Each row of the table is one of 10 crystals that contain potassium, and the columns give its elastic constant C13 and bulk modulus. The numbers were calculated in MACE with MACE-MPA-0.

| crystal | C13 (GPa) | bulk modulus (GPa) |
|---|---|---|
| KLaNb2O6 (P4/mmm) | 107 | 176.1 |
| K2Ca2AsP (P4mm) | 16 | 23.4 |
| K2TiSb2S6 (P-3) | 14 | 31.4 |
| Cs2K3CuTeO2 (P-4m2) | 14 | 20.2 |
| KLaRu2O6 (P4/mmm) | 141 | 172.7 |
| KC (I4_1/acd) | 22 | 32.7 |
| KLaHf2Se6 (P4/mmm) | 34 | 58.1 |
| KLaZrO4 (P4/nmm) | 70 | 88.5 |
| KLaCrO4 (I4mm) | 75 | 95.1 |
| KNaAu2 (P4/mmm) | 15 | 19.8 |

As a rule, the elastic constant C13 is higher where the bulk modulus is higher. This is a tendency, not a strict law. K2TiSb2S6 and KNaAu2 go against this tendency. K2TiSb2S6 has the higher bulk modulus of the two (31.4 GPa against 19.8 GPa), yet its elastic constant C13 (14 GPa) is lower than that of KNaAu2 (15 GPa). Averaging the bulk modulus over the 5 crystals that contain lanthanum gives 118.1 GPa. The same average over the other crystals gives 25.5 GPa.

Not every crystal here is known to be makeable. These calculations cannot show that, and some of the entries exist only on paper.